The minimum direct gap and formation energy reported here for 8 crystals of space group Amm2 are calculated values. They were obtained with Quantum ESPRESSO, using PBEsol. The mean atomic mass is not a calculated quantity. It follows directly from the chemical formula.

```
crystal     mean atomic mass (u)  minimum direct gap (eV)  formation energy (eV/atom)
MgCd3O4                       53                     0.26                       -1.38
CsBC7                         25                     0.47                       -0.13
LiNbS3                        39                     0.92                       -0.81
K4Ag2BiAs                     82                     1.16                       -0.33
ZrHfTi2O8                     41                     2.44                       -3.25
Mg2CrMoO8                     27                     2.62                       -2.27
KNbO3                         36                     2.78                       -2.61
Hf4ZnCdO10                    66                     3.61                       -2.97
```

The formation energy ranges from -3.25 eV/atom for ZrHfTi2O8 to -0.13 eV/atom for CsBC7. The formation energies and minimum direct gaps in the table are broadly anticorrelated: crystals with a higher formation energy mostly show a smaller minimum direct gap. An exception to this trend is K4Ag2BiAs: its formation energy is higher than that of MgCd3O4 (-0.33 eV/atom vs -1.38 eV/atom), yet its minimum direct gap is larger (1.16 eV vs 0.26 eV). Averaged over the 5 crystals that contain oxygen, the formation energy is -2.50 eV/atom. For the other crystals, the average is -0.42 eV/atom.